Here we report calculated layer spacing, band gap and electron affinity for 8 sheets that contain oxygen. All values come from PBE+D3(BJ) calculations run in the unnamed code.

\begin{tabular}{lrrrr}
\hline
crystal & form & layer spacing (Å) & band gap (eV) & electron affinity (eV) \\
\hline
LaYI2O2 & 2 layers & 9.119 & 3.543 & 2.80 \\
As2O3 & 2 layers & 6.465 & 3.989 & 2.03 \\
Nb2O5 & 2 layers & 7.106 & 2.781 & 6.48 \\
NbI2O & 2 layers & 7.329 & 0.789 & 4.42 \\
NiO2 & 2 layers & 4.460 & 1.039 & 6.92 \\
PbO & 3 layers & 5.906 & 2.193 & 2.49 \\
Au2SO4 & 2 layers & 4.132 & 1.373 & 4.37 \\
ZnSn2O3 & 2 layers & 4.733 & 1.565 & 3.29 \\
\hline
\end{tabular}

As2O3 has the largest band gap in the table, at 3.989 eV, and NbI2O has the smallest band gap, at 0.789 eV. Crystals with a larger electron affinity mostly show a smaller band gap, although not every pair need follow this. One exception is given by Nb2O5 and Au2SO4: the electron affinity is larger for Nb2O5 (6.48 eV) than for Au2SO4 (4.37 eV), while the band gap is larger for Nb2O5 (2.781 eV) than for Au2SO4 (1.373 eV).